# Crystals of space group R3m that contain phosphorus: calculated formation energies

Calculations with PBE, run in SIESTA 5.4.2, gave the formation energies of 11 crystals of space group R3m that contain phosphorus, which are listed in the table. The mean atomic mass was taken from the chemical formula and was not calculated.

| crystal | formation energy (eV/atom) | mean atomic mass (u) |
|---|---|---|
| YSc2Al2P5 | −1.0250 | 39 |
| Al2Ga2As3P | −0.4553 | 56 |
| Ga2AsP | −0.3840 | 61 |
| Ga4SbP3 | −0.2992 | 62 |
| AlInAsP | −0.3605 | 62 |
| Ga3In4As5P2 | −0.2571 | 79 |
| In7As2P5 | −0.2418 | 79 |
| In5As2P3 | −0.2402 | 82 |
| In4SbP3 | −0.1593 | 84 |
| TaNb2WP4 | −0.3553 | 84 |
| In2SbP | −0.1310 | 96 |

In this set, the formation energy was highest for In2SbP, with −0.1310 eV/atom, and lowest for YSc2Al2P5, with −1.0250 eV/atom. On the whole, the mean atomic mass was higher where the formation energy was higher, although the tendency was not strict.

Comparing In7As2P5 with TaNb2WP4 went against the tendency: the formation energy of In7As2P5 was higher (−0.2418 eV/atom against −0.3553 eV/atom), yet its mean atomic mass was lower (79 u against 84 u). The 3 crystals that contain aluminium had a mean formation energy of −0.6136 eV/atom, against −0.2585 eV/atom for the remaining crystals. Whether all of these crystals can be made was not settled by these calculations. Some of them exist only on paper.